# Crystals of space group P2/m: lattice parameter c, volume per atom, Fermi velocity and formation energy

Below are LDA results for 7 crystals of space group P2/m. The calculations were run in VASP and give the lattice parameter c, volume per atom, Fermi velocity and formation energy of each crystal.

| crystal | c (Å) | volume per atom (Å³) | mean Fermi velocity (×10⁵ m/s) | formation energy (eV/atom) |
|---|---|---|---|---|
| FeCoNiPt | 4.36 | 11.65 | 2.99 | -0.0240 |
| CoRhRu2 | 4.50 | 12.42 | 4.58 | 0.1226 |
| FeNiPtIr | 4.60 | 12.68 | 3.26 | -0.0027 |
| TiMo3 | 5.11 | 14.96 | 4.89 | -0.1335 |
| WMo3 | 5.18 | 15.18 | 7.34 | -0.0023 |
| NbMo3 | 5.22 | 15.61 | 7.42 | -0.0649 |
| NbWMo2 | 5.25 | 15.68 | 7.54 | -0.0610 |

Sorting by volume per atom roughly sorts the crystals by Fermi velocity as well. Where the volume per atom is larger, the Fermi velocity is usually higher. FeNiPtIr and CoRhRu2 run against this trend. FeNiPtIr has the larger volume per atom (12.68 Å³ against 12.42 Å³). Yet its Fermi velocity is lower, at 3.26 ×10⁵ m/s against 4.58 ×10⁵ m/s. Of all crystals listed, NbWMo2 has the highest Fermi velocity (7.54 ×10⁵ m/s). FeCoNiPt has the lowest Fermi velocity (2.99 ×10⁵ m/s). Averaged over the 4 crystals that contain molybdenum, the Fermi velocity is 6.80 ×10⁵ m/s. Averaged over the rest, it is 3.61 ×10⁵ m/s. Volumes from LDA tend to be slightly smaller than measured volumes. As a result, the calculated densities are slightly too high.